For 8 crystals of four elements we calculated the effective electron mass and band gap with AM05, using VASP, and the results are collected in the table below. Before the calculations, the structures were relaxed with a different method, PBE. The mean atomic mass is not a result of the calculations but follows directly from the formula.

```
crystal     structure  electron mass (mₑ)  band gap (eV)  mean atomic mass (u)
LaY2ScO6           R3                0.92           4.29                    46
BaNaCuO2         C2/c                0.86           1.75                    51
LaYAl2O6         Imm2                0.82           4.12                    38
Ti2SnPb3O9     P4/mmm                0.71           1.74                    65
La2YAl3O9        Cmmm                0.53           3.17                    39
Li2GaInO4      C222_1                0.39           2.34                    33
GaInAg2O4       P-6m2                0.28           0.31                    58
ZnCdGe2O6          R3                0.22           1.82                    42
```

The mean atomic mass tends to run against the band gap, being lower for most crystals whose band gap is larger. LaY2ScO6 and Li2GaInO4 go against this tendency: with a band gap of 4.29 eV, LaY2ScO6 exceeds Li2GaInO4 (2.34 eV) in this respect, yet its mean atomic mass, 46 u, is higher than that of Li2GaInO4, 33 u. The mean band gap is 3.86 eV among the 3 crystals that contain lanthanum and 1.59 eV among those that do not.